### Calculated magnetocrystalline anisotropy energy and mean nearest-neighbour distance of crystals of four elements

Here we collect calculated values of the magnetocrystalline anisotropy energy and mean nearest-neighbour distance for 10 crystals of four elements. Every value comes from PBEsol calculations run in VASP 6.6.1.

| crystal | structure | magnetic anisotropy, positive for an easy axis (meV/atom) | mean nearest-neighbour distance (Å) |
|---|---|---|---|
| BaSrMn2F12 | R-3m | -0.01 | 1.9216 |
| Fe6SiGeB | P-6 | 0.01 | 2.2408 |
| Fe6SiGeSn | P-6 | -0.03 | 2.3808 |
| ZnFe2Co4Si | P4/nmm | 0.02 | 2.3876 |
| ZnFe2Co4Si | P4/mmm | 0.00 | 2.4004 |
| Mn2AlCo4Ge | P4/nmm | 0.00 | 2.4315 |
| Fe2CoNi4Pd | Pmma | 0.01 | 2.4486 |
| Fe2CoNi4Pd | P4/mmm | 0.02 | 2.4751 |
| MnZnNiRh | Pmmm | -0.03 | 2.5299 |
| MnInNiRh | Pmmm | -0.09 | 2.6550 |

The magnetocrystalline anisotropy energy and the mean nearest-neighbour distance show no obvious connection across these crystals. Of the crystals in the table, 5 contain cobalt. Their magnetocrystalline anisotropy energy averages 0.01 meV/atom, against -0.03 meV/atom for the others. Some of these crystals exist only on paper, and calculations of this kind do not show whether all of them can be made.